## Ruthenium-doped crystals compared by change in volume per atom and distance to the site's neighbours

The table lists change in volume per atom and distance to the site's neighbours for 6 ruthenium-doped crystals, calculated with PBEsol in the unnamed code.

| crystal | crystal structure | defect | change in volume (%) | mean distance to neighbours (Å) |
|---|---|---|---|---|
| AuSn | NiAs type | Ru-doped, cell of 32 atoms | -1.6 | 2.7293 |
| WSi2 | I4/mmm | Ru-doped, cell of 48 atoms | -0.2 | 2.6134 |
| Hf2CoCuGe2 | R3m | Ru-doped, cell of 24 atoms | 2.1 | 2.5646 |
| HfN | rock salt | Ru-doped, cell of 32 atoms | -0.8 | 2.2363 |
| ZnO | zinc blende | Ru-doped, cell of 32 atoms | 1.7 | 2.0948 |
| In5P3N2 | R3m | Ru-doped, cell of 30 atoms | -2.0 | 1.8372 |

The distances to the site's neighbours do not follow the changes in volume per atom in any recognisable pattern. Of all entries, Ru-doped AuSn has the largest distance to the site's neighbours (2.7293 Å) and Ru-doped In5P3N2 the smallest distance to the site's neighbours (1.8372 Å).